## A comparison of elastic constant C44, elastic constant C11 and Young's modulus among crystals of two elements

Using optB88-vdW calculations run in SIESTA, the elastic constant C44, elastic constant C11 and Young's modulus were determined for 11 crystals of two elements. The results are shown below.

| crystal | C44 (GPa) | C11 (GPa) | Young's modulus (GPa) |
|---|---|---|---|
| NbP (I4_1md) | 90.3 | 322.62 | 255.7 |
| NaPt2 (cubic Laves) | 86.0 | 199.24 | 179.5 |
| Pt3Pb (Cu3Au type) | 61.2 | 215.35 | 126.1 |
| Mg2Si (antifluorite) | 48.1 | 121.57 | 112.8 |
| ScSb (rock salt) | 26.6 | 158.45 | 98.2 |
| PbF2 (fluorite) | 26.3 | 112.15 | 71.0 |
| WSe2 (P6_3/mmc) | 16.7 | 194.12 | 89.9 |
| YPb3 (Cu3Au type) | 16.6 | 53.12 | 24.6 |
| CdF2 (fluorite) | 15.2 | 167.20 | 70.6 |
| BP (P6_3/mmc) | 8.4 | 390.76 | 118.9 |
| HgF2 (fluorite) | 4.8 | 136.14 | 34.6 |

At 390.76 GPa, the elastic constant C11 of BP is highest among these crystals, and at 53.12 GPa, that of YPb3 is lowest. On the whole, the elastic constant C11 follows the Young's modulus, with crystals of higher Young's modulus mostly showing a higher elastic constant C11. The trend does not hold for every pair. For Mg2Si the Young's modulus is 112.8 GPa, higher than the 70.6 GPa of CdF2, but the elastic constant C11 of Mg2Si is 121.57 GPa, which is lower than the 167.20 GPa found for CdF2. The 3 crystals that contain lead have a mean elastic constant C11 of 126.87 GPa, while the mean for the remaining crystals is 211.26 GPa.